**Computed Poisson's ratio, formation energy and elastic constant C33 for a set of crystals that contain germanium**

For each of 7 crystals that contain germanium, the Poisson's ratio, formation energy and elastic constant C33 were calculated using PET-OMat-S as implemented in UPET 0.3.1, and the results are collected in the following table.

\begin{tabular}{lrrrr}
\hline
crystal & structure & Poisson's ratio & formation energy (eV/atom) & C33 (GPa) \\
\hline
SiGe9 & I-4m2 & 0.197 & 0.01 & 100.51 \\
ZnGeP2 & I-42d & 0.224 & -0.23 & 120.94 \\
Ge2SnPb2C & I-4m2 & 0.295 & 0.66 & 66.78 \\
GePb3C2 & P6\_3mc & 0.332 & 1.15 & 77.21 \\
Zr3Ge3N8 & R-3m & 0.338 & -0.60 & 321.57 \\
Pd6SiGe2 & P-6 & 0.371 & -0.58 & 149.05 \\
CoNi2Si3Ge3 & I-4m2 & 0.380 & -0.25 & 179.06 \\
\hline
\end{tabular}

Crystals with a higher formation energy generally have a lower elastic constant C33, although the trend is not without exceptions. The trend does not hold for GePb3C2 and Ge2SnPb2C. The formation energy is higher for GePb3C2 (1.15 eV/atom) than for Ge2SnPb2C (0.66 eV/atom), but the elastic constant C33 of GePb3C2, 77.21 GPa, is higher than the 66.78 GPa of Ge2SnPb2C.